# Properties of point defects in crystals that contain copper: defect formation energy, maximum atomic spin moment and outward shift of the neighbours

The following entries cover 9 point defects in crystals that contain copper. Their defect formation energy, maximum atomic spin moment and outward shift of the neighbours are calculated values, obtained with PBEsol in VASP.

```
crystal       crystal structure                                                      defect  defect formation energy (eV)  max. spin moment of an atom (μB)  mean outward shift of neighbours (Å)
MgAl4CuO8                 F-43m         O vacancy (next to 3 Al and 1 Cu), cell of 27 atoms                         3.852                               0.0                                 0.145
AlCuCl4                   P-42c                                Cu vacancy, cell of 23 atoms                         0.536                               0.2                                 0.063
CrCuS2                      R3m                                Cu vacancy, cell of 27 atoms                         0.083                               2.8                                 0.005
Al3CoCuIr                  P4mm                                Cu vacancy, cell of 23 atoms                         0.564                               0.4                                −0.032
CuPb2H4Cl2O4               P4mm                  Cl vacancy (4-fold site), cell of 25 atoms                         2.705                               0.4                                −0.037
CoCuAg2                      Cm  Cu vacancy (next to 5 Ag, 2 Co and 5 Cu), cell of 23 atoms                         1.123                               1.7                                −0.039
TiCoCuO4                   Imma                         Co-on-Ti antisite, cell of 28 atoms                         5.298                               0.1                                −0.052
Al5Co2Cu2Pt                P4mm                  Co vacancy (site 2 of 2), cell of 39 atoms                         1.183                               0.5                                −0.062
Mn2Cu2SbAs                 P4mm                         As-on-Sb antisite, cell of 24 atoms                        −0.663                               3.4                                −0.098
```

Crystals with a larger maximum atomic spin moment tend to have a lower defect formation energy, although the relation is not strict. One exception is the Co vacancy in Al5Co2Cu2Pt: its maximum atomic spin moment of 0.5 μB is larger than the 0.2 μB of the Cu vacancy in AlCuCl4, but its defect formation energy, 1.183 eV, is higher than that of the Cu vacancy in AlCuCl4, 0.536 eV. No crystal in the table exceeds the maximum atomic spin moment of the As-on-Sb antisite in Mn2Cu2SbAs, which is 3.4 μB, and none falls below that of the O vacancy in MgAl4CuO8, which is 0.0 μB.

Only neutral defects are treated, and the energies refer to atoms exchanged with the pure elements.